I calculated the Young's modulus, volume per atom and formation energy of 9 crystals of space group Pm with rVV10, running the unnamed code, and set out the values in the table below.

\begin{tabular}{lrrr}
\hline
crystal & Young's modulus (GPa) & volume per atom (Å³) & formation energy (eV/atom) \\
\hline
Nb2S3O & 67.0 & 18.90 & -1.46 \\
ThSe2S & 37.8 & 28.62 & -1.45 \\
BiSbAs2O8 & 67.0 & 15.08 & -1.37 \\
GePb3Se4 & 34.6 & 30.85 & -0.31 \\
Ge3SnTeSe3 & 33.5 & 27.27 & -0.26 \\
BiSb3Te6 & 50.1 & 34.70 & -0.15 \\
Cu2C2SN2O & 14.1 & 16.09 & -0.10 \\
Ag2C2SN2O & 10.3 & 17.40 & -0.04 \\
Au2C2SN2O & 13.9 & 18.11 & 0.05 \\
\hline
\end{tabular}

A higher Young's modulus goes, in most cases, with a lower formation energy. I note an exception in BiSb3Te6 and GePb3Se4. Although BiSb3Te6 has a higher Young's modulus (50.1 GPa) than GePb3Se4 (34.6 GPa), its formation energy of -0.15 eV/atom is higher than the -0.31 eV/atom found for GePb3Se4. The series Cu2C2SN2O 14.1 GPa, Ag2C2SN2O 10.3 GPa, Au2C2SN2O 13.9 GPa, in which only one element changes down a group, shows no consistent rise or fall in the Young's modulus.